Calculated values of lattice parameter b, Poisson's ratio, bulk modulus and volume per atom are reported here for 11 crystals of space group P2/m that contain sulfur. They were obtained with UPET at the PET-OMat-S level.

| crystal | b (Å) | Poisson's ratio | bulk modulus (GPa) | volume per atom (Å³) |
|---|---|---|---|---|
| FeSeS | 3.4986 | 0.182 | 126 | 15.203 |
| Pb6Te2SeS3 | 4.4048 | 0.284 | 46 | 30.341 |
| Pb4Te2SeS | 4.4799 | 0.285 | 43 | 31.877 |
| PdSnTe2S2 | 3.8081 | 0.274 | 30 | 25.393 |
| NaCrMoS4 | 3.3977 | 0.275 | 35 | 20.257 |
| VPdTe2S2 | 3.6379 | 0.236 | 33 | 22.499 |
| TiPdTe2S2 | 3.6916 | 0.249 | 33 | 23.119 |
| ZrPdTe2S2 | 3.7371 | 0.266 | 34 | 24.233 |
| Ge3SeS2 | 3.9023 | 0.265 | 61 | 21.032 |
| Pb3SeS2 | 4.2953 | 0.286 | 50 | 28.075 |
| CrMoC2S2 | 3.0351 | 0.233 | 126 | 13.428 |

The Poisson's ratio ranges from 0.182 for FeSeS to 0.286 for Pb3SeS2. Crystals with a larger volume per atom generally also have a higher Poisson's ratio, although the trend is not without exceptions. TiPdTe2S2 and NaCrMoS4 provide a counterexample. The volume per atom of TiPdTe2S2 is larger (23.119 Å³ against 20.257 Å³), but the Poisson's ratio of TiPdTe2S2 is lower (0.249 against 0.275). The mean Poisson's ratio is 0.285 for the 3 crystals that contain lead and 0.247 for those that do not.